For 8 crystals of space group R3 I calculated the formation energy and mean nearest-neighbour distance with MACE-MPA-0, running the calculations in MACE. The table lists the results. The mean atomic mass follows from the chemical formula alone, so it is not a computed result.

```
crystal      formation energy (eV/atom)  mean nearest-neighbour distance (Å)  mean atomic mass (u)
SrCaTi2O6                       -3.2389                               1.9900                    32
PdPt3Te3Se5                     -0.2748                               2.6258                   122
MgSc2HfO6                       -3.4996                               2.0610                    39
Os4GeSn3                         0.3069                               2.5385                   149
Al4CuPt3                        -0.8716                               2.5676                    95
Ir4Si3Ge                        -0.4786                               2.4964                   116
Pd4Si3Ge                        -0.3797                               2.5485                    73
Co3RuSi3Ge                      -0.5078                               2.3342                    54
```

The mean nearest-neighbour distance is largest for PdPt3Te3Se5, at 2.6258 Å, and smallest for SrCaTi2O6, at 1.9900 Å. On the whole, a larger mean nearest-neighbour distance goes with a higher mean atomic mass in this table. This does not hold for Al4CuPt3 and Os4GeSn3: Al4CuPt3 has the larger mean nearest-neighbour distance of the two, 2.5676 Å against 2.5385 Å, and still the lower mean atomic mass, 95 u against 149 u. The mean nearest-neighbour distance hardly differs between Os4GeSn3 and Pd4Si3Ge, at 2.5385 Å and 2.5485 Å, yet the mean atomic mass is 149 u for Os4GeSn3 and 73 u for Pd4Si3Ge.